On the densities of states near the Fermi level of crystals that contain tin

We consider here 7 crystals that contain tin, whose densities of states near the Fermi level were computed with r2SCAN in VASP 6.6.1 and are listed in the table that follows. Unlike the other columns, the mean atomic mass is fixed by the formula alone and was not calculated.

| crystal | structure | DOS within 0.2 eV of the Fermi level (states/eV per atom) | mean atomic mass (u) |
|---|---|---|---|
| SiSnP2 | I-42d | 0.11 | 52.19 |
| TaSnS2 | P6_3/mmc | 0.27 | 90.94 |
| GeSn | zinc blende | 0.01 | 95.67 |
| SiSn3 | P-6m2 | 0.08 | 96.05 |
| NiAg5Sn2 | Pmm2 | 0.34 | 104.43 |
| CoCuAu2Sn4 | P2/m | 0.48 | 123.91 |
| PrLuSn6 | P4/mmm | 0.69 | 128.52 |

The density of states near the Fermi level and the mean atomic mass broadly rise together: where the one is higher, the other is usually higher as well. The tendency does not hold for SiSnP2 and GeSn. Although the density of states near the Fermi level of SiSnP2 is higher (0.11 states/eV per atom as against 0.01 states/eV per atom), its mean atomic mass of 52.19 u is lower than the 95.67 u of GeSn.

Another case of this kind concerns TaSnS2 and SiSn3. Although the density of states near the Fermi level of TaSnS2 is higher (0.27 states/eV per atom, as opposed to 0.08 states/eV per atom for SiSn3), its mean atomic mass is lower, namely 90.94 u against 96.05 u. At 0.69 states/eV per atom, the density of states near the Fermi level of PrLuSn6 is the highest in the table, whereas that of GeSn, at 0.01 states/eV per atom, is the lowest.